The table lists the Poisson's ratio, lattice parameter a, bulk modulus and transverse speed of sound of 8 crystals with the spinel structure, calculated with PBEsol in VASP.

| crystal | Poisson's ratio | a (Å) | bulk modulus (GPa) | transverse speed of sound (km/s) |
|---|---|---|---|---|
| Mg2SiO4 | 0.23 | 8.077 | 184.52 | 5.794 |
| Ga2CdS4 | 0.35 | 10.365 | 82.06 | 2.436 |
| Lu2ZnS4 | 0.32 | 10.683 | 77.95 | 2.349 |
| Lu2CdS4 | 0.35 | 10.953 | 73.50 | 2.026 |
| Lu2HgS4 | 0.36 | 10.977 | 72.53 | 1.846 |
| In2CdS4 | 0.36 | 10.856 | 72.50 | 2.169 |
| MgAl2Se4 | 0.32 | 10.733 | 67.82 | 2.550 |
| Rb2MoO4 | 0.29 | 10.264 | 38.80 | 2.145 |

A higher Poisson's ratio mostly goes with a larger lattice parameter a. The tendency does not hold for Ga2CdS4 and MgAl2Se4: the Poisson's ratio of Ga2CdS4 is higher (0.35 against 0.32), but its lattice parameter a, 10.365 Å, is smaller than that of MgAl2Se4, 10.733 Å. Among the crystals, 5 contain sulfur. Their mean Poisson's ratio is 0.35, that of the others 0.28.